The table below lists the minimum direct gap and ionisation energy of 9 sheets that contain magnesium, all calculated with HSE06 in VASP. Keep in mind that the geometries come from a PBE+D3(BJ) relaxation carried out beforehand.

| crystal | form | minimum direct gap (eV) | ionisation energy (eV) |
|---|---|---|---|
| MgZnCl4 | 3 layers | 5.99 | 8.910 |
| MgCdCl4 | 2 layers | 5.57 | 8.848 |
| Mg2BrCl3 | single layer | 6.92 | 8.771 |
| MgBr2 | 2 layers | 5.90 | 8.171 |
| MgCdBr2Cl2 | single layer | 4.99 | 8.120 |
| MgGeBr6 | 2 layers | 2.59 | 7.932 |
| MgI2 | single layer | 5.08 | 7.031 |
| MgSbSe3 | 2 layers | 1.88 | 6.477 |
| MgZnH4O4 | 2 layers | 4.07 | 5.150 |

Crystals with a higher ionisation energy mostly have a larger minimum direct gap as well, although this is a tendency rather than a strict rule. Compare MgZnCl4 with Mg2BrCl3. Although MgZnCl4 has the higher ionisation energy of the two (8.910 eV against 8.771 eV), its minimum direct gap of 5.99 eV is smaller than the 6.92 eV of Mg2BrCl3.